## Maximum atomic spin moment and gap between filled and empty levels results for point defects in crystals that contain nitrogen

All values in this table were calculated with r2SCAN, using VASP 6.6.1. It covers the maximum atomic spin moment and gap between filled and empty levels of 15 point defects in crystals that contain nitrogen. The structures were not relaxed in these runs. They had been relaxed earlier with LDA.

```
crystal    crystal structure                                                                 defect  max. spin moment of an atom (μB)  gap between filled and empty levels (eV)
Sc3AlInN5                R3m                                             Hg-doped, cell of 40 atoms                              0.12                                      0.00
AlBN2                  P-4m2  Al vacancy, −1.2% biaxial strain in the (001) plane, cell of 63 atoms                              0.19                                      0.00
SiGeN2O                   Cc                                                                 25% Al                              0.20                                      0.00
ScAlN2                   R3m                                             Si-doped, cell of 28 atoms                              0.22                                      0.90
Si2GeN4               P2_1/m                                              O-doped, cell of 28 atoms                              0.36                                      0.94
Si3N4                   P31c                                              C-doped, cell of 28 atoms                              0.39                                      1.73
NaCNO                    R3m                                             Hg-doped, cell of 32 atoms                              0.42                                      0.39
Si5GeN8                  I-4                             Si vacancy (site 2 of 2), cell of 55 atoms                              0.45                                      1.02
GaAlN2                  P3m1                                           Ga vacancy, cell of 35 atoms                              0.46                                      0.37
Al7GaN8                   Cm                             Al vacancy (site 6 of 7), cell of 31 atoms                              0.51                                      0.48
GaAl3N4                 P3m1                             Al vacancy (site 2 of 3), cell of 31 atoms                              0.53                                      0.55
Mg2SiSnN4                I-4                                           Sn vacancy, cell of 31 atoms                              0.57                                      0.77
SiGeSnN4              P2_1/m                                           Ge vacancy, cell of 27 atoms                              0.70                                      0.00
Sc2AlInN4               P2/m    Mn-doped, −0.5% biaxial strain in the (001) plane, cell of 32 atoms                              2.04                                      0.21
Ga2InN3                 P3m1                                             Fe-doped, cell of 24 atoms                              3.87                                      0.68
```

The maximum atomic spin moment was largest for Fe-doped Ga2InN3 (3.87 μB) and smallest for Hg-doped Sc3AlInN5 (0.12 μB). Sorting the entries by gap between filled and empty levels did not bring any order into the maximum atomic spin moment. Averaged over the 3 crystals that contain indium, the maximum atomic spin moment was 2.01 μB. For the rest it was 0.42 μB.